## Band gaps of crystals that contain bismuth

The table lists the band gaps of 8 crystals that contain bismuth, calculated with PBEsol in GPAW. The crystal structures had been relaxed with PBE beforehand. The mean atomic mass is not a calculated result. It follows from the formula. The calculations leave open whether each of these crystals can be made. Some have so far only been described on paper.

```
crystal              band gap (eV)  mean atomic mass (u)
Sc2AlBiO6 (R3)                2.51                    42
AlBiO3 (R3m)                  2.47                    57
LiPd2BiO4 (P4/nmm)            0.23                    62
CdBi2O6 (P4_2/mnm)            0.00                    70
NaLi2Bi3S6 (C2/m)             1.31                    71
Ca4Li2PbBi (R-3m)             0.00                    74
ScGeBiTe2Se2 (Pmm2)           0.00                   106
Bi2TeO2 (I4/mmm)              0.00                   116
```

Crystals with a larger band gap mostly have a lower mean atomic mass. NaLi2Bi3S6 and LiPd2BiO4 run against this tendency. NaLi2Bi3S6 has the larger band gap, 1.31 eV against 0.23 eV, but its mean atomic mass, 71 u, is higher than the 62 u of LiPd2BiO4.